Table of ionisation energy and effective electron mass for sheets that contain chlorine

For 6 sheets that contain chlorine, the ionisation energy and effective electron mass were calculated with PBE+D3(BJ) using VASP 6.6.1. The values are given below.

| crystal | form | ionisation energy (eV) | electron mass (mₑ) |
|---|---|---|---|
| AlAgCl4 | 2 layers | 6.447 | 0.40 |
| CdCl2 | 4 layers | 7.818 | 0.38 |
| ScCl3 | 3 layers | 8.089 | 2.89 |
| Ga2Te2ICl | 4 layers | 5.627 | 0.31 |
| ZnCd2Cl6 | single layer | 7.892 | 0.46 |
| MgCd2Cl6 | 2 layers | 7.943 | 0.43 |

Effective electron mass and ionisation energy follow each other loosely: the crystals with a larger effective electron mass are mostly those with a higher ionisation energy. Exceptions exist, such as AlAgCl4 compared with CdCl2. The effective electron mass of AlAgCl4 (0.40 mₑ) is larger than that of CdCl2 (0.38 mₑ), but its ionisation energy (6.447 eV) is lower than 7.818 eV.